The table below lists Fermi velocity and lattice parameter a for 8 crystals with the rock-salt structure. All values were calculated with MS2 in VASP.

\begin{tabular}{lrr}
\hline
crystal & mean Fermi velocity (×10⁵ m/s) & a (Å) \\
\hline
AgF & 2.1 & 4.9119 \\
VN & 4.3 & 4.1043 \\
CdSe & 3.5 & 5.6656 \\
LaSe & 7.1 & 6.0641 \\
LaTe & 7.1 & 6.4275 \\
TaGe & 6.1 & 5.1850 \\
ThC & 4.3 & 5.3119 \\
LaS & 7.5 & 5.8530 \\
\hline
\end{tabular}

LaTe has the largest lattice parameter a in the table, at 6.4275 Å. VN has the smallest, at 4.1043 Å. Crystals with a larger lattice parameter a mostly have a higher Fermi velocity as well. It is a tendency, not a strict rule. Against this, CdSe has a larger lattice parameter a than TaGe (5.6656 Å against 5.1850 Å). Its Fermi velocity, 3.5 ×10⁵ m/s, is lower than that of TaGe, 6.1 ×10⁵ m/s. Moving one element down its group, we get LaS 5.8530 Å, LaSe 6.0641 Å, LaTe 6.4275 Å. The lattice parameter a is higher at each step. The mean lattice parameter a is 6.1149 Å for the 3 crystals that contain lanthanum. It is 5.0357 Å for all others.